# Effective electron mass and minimum direct gap across crystals with the cubic perovskite structure that contain bromine

For each of 7 crystals with the cubic perovskite structure that contain bromine, the table shows the effective electron mass and minimum direct gap. These are calculated values (PBEsol, GPAW 26.7.0).

```
crystal  electron mass (mₑ)  minimum direct gap (eV)
CsCaBr3               0.327                     4.64
RbCaBr3               0.354                     4.34
KPbBr3                0.185                     1.36
RbPbBr3               0.184                     1.35
RbCdBr3               0.150                     1.25
CsCdBr3               0.146                     1.13
CsGeBr3               0.072                     0.31
```

The effective electron mass mostly goes up with the minimum direct gap. CsCaBr3 and RbCaBr3 run the other way. The minimum direct gap of CsCaBr3, at 4.64 eV, is larger than the 4.34 eV of RbCaBr3, yet the effective electron mass of CsCaBr3 is smaller, at 0.327 mₑ against 0.354 mₑ.